For 7 crystals that contain cobalt, the maximum atomic spin moments were calculated with LDA in GPAW 26.7.0. The values are given below. The crystal structures had been relaxed beforehand with PBEsol. The column of mean atomic mass was obtained from the formula alone.

```
crystal,structure,mean atomic mass (u),max. spin moment of an atom (μB)
YCo4B,P6/mmm,55.9,1.40
CoNi2Ru,R3m,69.3,1.55
CdCoSe2,Cm,82.3,1.74
CoCu,R-3m,61.2,1.43
FeCoPd,I4mm,73.7,2.66
CoNi6Pt,Fm-3m,75.8,1.82
ZrCoSb,half-Heusler,90.6,0.00
```

No clear relation between the mean atomic mass and the maximum atomic spin moment is seen in this table. The maximum atomic spin moment of FeCoPd, 2.66 μB, is the largest maximum atomic spin moment in the table. At the other end stands ZrCoSb with 0.00 μB.